For 10 crystals of space group I2_12_12_1 that contain arsenic, the lattice parameter b, lattice parameter a, bulk modulus and density were calculated at the PET-OMat-S level in UPET 0.3.1. The results are tabulated below.

```
crystal,b (Å),a (Å),bulk modulus (GPa),density (g/cm³)
AlGaAsP,5.63,5.62,70.41,3.8
AlGaAsN,5.15,5.10,101.46,4.7
MgSiAsP,5.90,5.81,63.93,2.9
MgPbAsP,6.16,6.04,42.28,4.9
Al3AgAsPTe2,5.83,5.84,54.54,4.3
MgSiSbAs,6.28,6.14,48.86,3.8
MgSnAsP,6.08,6.00,48.76,3.8
AlGaBiAs,6.12,6.10,46.35,5.6
ZnSiSbAs,5.92,5.88,56.26,4.8
InAgAsCl,6.73,6.27,12.25,4.6
```

A larger lattice parameter b mostly went together with a larger lattice parameter a. MgSiAsP and Al3AgAsPTe2 went against this trend. MgSiAsP had the larger lattice parameter b of the two (5.90 Å against 5.83 Å), yet its lattice parameter a was smaller: 5.81 Å against 5.84 Å. The mean lattice parameter b was 5.68 Å among the 4 crystals that contain aluminium and 6.18 Å among the rest.